Change in volume per atom and distance to the site's neighbours across point defects in crystals that contain barium

Below are 12 point defects in crystals that contain barium. For each one, the table gives change in volume per atom and distance to the site's neighbours. The values come from r2SCAN calculations in VASP.

```
crystal  crystal structure                      defect  change in volume (%)  mean distance to neighbours (Å)
BaN2                  C2/c                      25% Zr                -12.75                            2.553
BaS              rock salt                    6.25% La                 -1.97                            2.999
Ba2Ge                 Pnma                    12.5% Sr                 -1.62                            3.283
BaAu5               P6/mmm  Ca-doped, cell of 36 atoms                 -1.29                            3.532
BaB6                 Pm-3m  Sr-doped, cell of 28 atoms                 -1.28                            3.127
BaCu2S2             I4/mmm  Sr-doped, cell of 25 atoms                 -1.20                            3.221
BaAl4               I4/mmm  Zn-doped, cell of 25 atoms                 -0.83                            2.650
BaI2                 P-62m  Se-doped, cell of 27 atoms                 -0.76                            3.286
BaAgBi            P6_3/mmc   K-doped, cell of 24 atoms                  0.12                            3.717
BaO              rock salt   N-doped, cell of 32 atoms                  0.45                            2.807
BaPd5               P6/mmm  Cs-doped, cell of 36 atoms                  0.47                            3.454
BaSi6N8               Imm2                     6.25% C                  1.21                            1.816
```

The largest change in volume per atom in the table belongs to BaSi6N8 with 6.25% C. The smallest belongs to BaN2 with 25% Zr. In this table, distance to the site's neighbours and change in volume per atom show no clear relation.